Energy above the bulk and mean nearest-neighbour distance of sheets that contain tellurium from calculation

For this numerical experiment the energy above the bulk and mean nearest-neighbour distance of 11 sheets that contain tellurium were calculated with MACE-MPA-0+D3(BJ), using MACE, and the results are collected in the following table.

| crystal | form | energy above the bulk (J/m²) | mean nearest-neighbour distance (Å) |
|---|---|---|---|
| TeI | single layer | 0.3 | 2.91 |
| Sc2Te3 | 3 layers | 0.4 | 2.87 |
| CaAsTe3 | 3 layers | 0.4 | 2.71 |
| Bi2Sb2Te5S | 2 layers | 0.4 | 2.94 |
| Cr2SiGeTe6 | single layer | 0.4 | 2.56 |
| InSbTe2S | single layer | 0.4 | 2.85 |
| GaSbTeSe2 | single layer | 0.5 | 2.74 |
| InBi2SbTe6 | single layer | 0.5 | 2.99 |
| MoTeS | single layer | 0.5 | 2.51 |
| MnBi2Te4 | single layer | 0.5 | 2.96 |
| MoTeSe | 3 layers | 0.6 | 2.61 |

The values of mean nearest-neighbour distance give no useful indication of the energy above the bulk within this set of crystals. At the upper end of the mean nearest-neighbour distance values stands InBi2SbTe6 with 2.99 Å, and at the lower end stands MoTeS with 2.51 Å.